The table below lists the Debye temperature, minimum direct gap and density of 11 crystals that contain sulfur, calculated with PBEsol in SIESTA 5.4.2. The mean atomic mass column needs no calculation of the crystal. The formula fixes it.

| crystal | mean atomic mass (u) | elastic Debye temperature (K) | minimum direct gap (eV) | density (g/cm³) |
|---|---|---|---|---|
| Au2S (Pn-3m) | 142.0 | 49.12 | 2.15 | 9.7 |
| Cs4SnS4 (P-43m) | 86.5 | 135.19 | 2.18 | 3.9 |
| Cd2SeS (I-42d) | 84.0 | 185.38 | 0.87 | 5.3 |
| BiPS4 (I-4) | 61.4 | 203.63 | 1.22 | 4.4 |
| ScCdPS (R3m) | 55.1 | 205.51 | 2.06 | 3.7 |
| Mg2Cd3TeS4 (I-4m2) | 64.2 | 210.48 | 1.05 | 4.1 |
| CdAg2SiS4 (I-42m) | 60.6 | 225.25 | 1.20 | 4.6 |
| PbS (rock salt) | 119.6 | 235.38 | 0.33 | 7.6 |
| SnS2 (Fd-3m) | 60.9 | 285.47 | 1.11 | 4.3 |
| MgS (wurtzite) | 28.2 | 339.57 | 3.25 | 2.0 |
| LiAgB2S4 (I-4) | 33.1 | 417.38 | 2.42 | 3.6 |

The highest Debye temperature in the table belongs to LiAgB2S4 (417.38 K), the lowest to Au2S (49.12 K). There is a clear tendency in the table. Crystals whose mean atomic mass is higher usually have a Debye temperature that is lower. BiPS4 and PbS break the rule: PbS has a higher mean atomic mass (119.6 u against 61.4 u) and still a higher Debye temperature (235.38 K against 203.63 K). The same happens with SnS2 and ScCdPS: the mean atomic mass of SnS2 is higher (60.9 u against 55.1 u), but its Debye temperature of 285.47 K is higher than the 205.51 K of ScCdPS.

Keep in mind that such calculations cannot show whether every one of these crystals can be made, and some are known only on paper.